For 8 crystals that contain nitrogen, the table gives effective hole mass, band gap and density. The values come from PBE+D3(BJ) calculations that I run in VASP 6.6.1.

```
crystal	structure	hole mass (mₑ)	band gap (eV)	density (g/cm³)
AlN	wurtzite	0.67	4.239	3.27
Al3BN4	Cmc2_1	0.69	3.733	3.35
AlB6N7	Fmm2	1.15	3.206	2.39
AlB2N3	P6_3/mmc	2.29	2.387	2.23
SiGeN2	P3m1	0.52	1.445	4.06
Al2B4PN5	Amm2	1.14	0.975	2.17
AlB3P2N2	P2_1/m	0.46	0.932	2.42
YVBr2N2	R3m	1.83	0.912	5.05
```

I see no clear relation between the density and the band gap in this table. AlB6N7 has a band gap of 3.206 eV and AlB3P2N2 one of 0.932 eV, although their density is almost the same (2.39 g/cm³ and 2.42 g/cm³). This kind of calculation leaves open whether each of these crystals can be made, and a few of them exist only on paper.